**Table of densities of states near the Fermi level for crystals of space group R-3m**

The table lists densities of states near the Fermi level for 14 crystals of space group R-3m, calculated with r2SCAN in VASP 6.6.1. Structures were relaxed beforehand with PBEsol. Mean atomic masses come from the chemical formulas, not from the calculations.

```
crystal    mean atomic mass (u)  DOS within 0.2 eV of the Fermi level (states/eV per atom)
CuRu                      82.31                                                      1.069
HfNbO4                    55.90                                                      0.973
Sc4Te2Se                  73.43                                                      0.904
NiSn                      88.70                                                      0.690
NiPt                     126.89                                                      0.648
WMo3                     117.92                                                      0.514
NiRuGe4                   75.05                                                      0.425
LiHg                     103.77                                                      0.301
GaTlTe2                  132.33                                                      0.284
Ag3Au                    130.15                                                      0.242
Li2Si                     13.99                                                      0.171
TiSnN2                    48.65                                                      0.161
Zr2Hf2C3N                 73.68                                                      0.138
La2BiSb                  152.14                                                      0.096
```

The density of states near the Fermi level ranges from 0.096 states/eV per atom for La2BiSb to 1.069 states/eV per atom for CuRu. Here the density of states near the Fermi level gives no clear indication of the mean atomic mass.